The table gives calculated values of the density and volume per atom for 10 crystals of space group P4/mmm. The calculations were done in VASP with MS0. It should be said that the mean atomic mass is taken from the formula and not from the calculations.

| crystal | mean atomic mass (u) | density (g/cm³) | volume per atom (Å³) |
|---|---|---|---|
| AgBiTe2 | 143.01 | 8.220 | 28.89 |
| InAu2Pd | 153.79 | 15.105 | 16.91 |
| CsZn4AsP2 | 66.41 | 4.981 | 22.14 |
| InCuAu2 | 143.08 | 14.506 | 16.38 |
| InNiAu2 | 141.86 | 14.773 | 15.95 |
| CsZn4Sb2As | 89.11 | 5.588 | 26.48 |
| NiPdSi4 | 46.24 | 5.308 | 14.47 |
| CsZn4AsN2 | 62.17 | 5.862 | 17.61 |
| CsZn4Bi2As | 110.91 | 6.734 | 27.35 |
| Ba2InBiO6 | 69.45 | 7.460 | 15.46 |

Among these crystals, the density is highest for InAu2Pd (15.105 g/cm³) and lowest for CsZn4AsP2 (4.981 g/cm³). The density and the mean atomic mass seem to follow each other: in most cases, a crystal with a higher density also has a higher mean atomic mass. InNiAu2 departs from this tendency: its density is higher than that of AgBiTe2 (14.773 g/cm³ against 8.220 g/cm³), yet its mean atomic mass is lower (141.86 u against 143.01 u). It may seem surprising that AgBiTe2 is less dense than InNiAu2 while having the heavier atoms. The explanation is the volume per atom, which is 28.89 Å³ for AgBiTe2 and 15.95 Å³ for InNiAu2. Density is the mean atomic mass divided by this volume, and the larger volume outweighs the higher mass.